Crystals with the rutile structure: lattice parameter a, density and formation energy

The following table holds 7 crystals with the rutile structure. For each of them the lattice parameter a, density and formation energy were calculated with PBEsol, and the program used was VASP.

```
crystal	a (Å)	density (g/cm³)	formation energy (eV/atom)
CaSi2	5.531	1.77	0.39
CaC2	4.376	2.11	0.12
CaGe2	5.601	3.30	0.11
Rb2O	6.425	3.47	-0.95
NbS2	6.003	4.40	-0.95
SiSe2	5.893	4.93	-0.12
PtO2	4.519	11.53	-0.56
```

The lattice parameter a is largest for Rb2O, at 6.425 Å, and smallest for CaC2, at 4.376 Å. On the whole, the formation energy is lower where the lattice parameter a is larger, although this is a tendency and not a strict rule. One exception: CaGe2 has a larger lattice parameter a than PtO2 (5.601 Å against 4.519 Å), while its formation energy is higher (0.11 eV/atom against −0.56 eV/atom). A clear trend appears in CaC2 4.376 Å, CaSi2 5.531 Å, CaGe2 5.601 Å: as one element moves down its group, the lattice parameter a goes up at each step.